# Crystals of three elements: density and shear modulus

Below are 11 crystals of three elements. For each, density and shear modulus were computed with PBE in VASP.

| crystal | structure | density (g/cm³) | shear modulus (GPa) |
|---|---|---|---|
| Ga6PN5 | P31m | 5.514 | 88.0 |
| NaNbO3 | R-3 | 4.103 | 38.3 |
| Sc4SeN3 | Pm-3m | 4.505 | 108.8 |
| Ga3BiAs2 | I-4m2 | 5.872 | 28.2 |
| TiFeTe | half-Heusler | 7.555 | 74.0 |
| Sc3In2N5 | C2/m | 5.938 | 110.9 |
| Sn4AsP3 | Pm-3m | 5.913 | 36.8 |
| HgReO3 | cubic perovskite | 11.618 | 69.1 |
| Pb2SeS | R-3m | 7.644 | 28.6 |
| Sc2CuAg | Heusler | 5.732 | 33.2 |
| NbAlO4 | I4_1/a | 5.156 | 57.5 |

Density and shear modulus show no clear relation in this table. HgReO3 has the highest density in the table, 11.618 g/cm³. NaNbO3 has the lowest density, 4.103 g/cm³.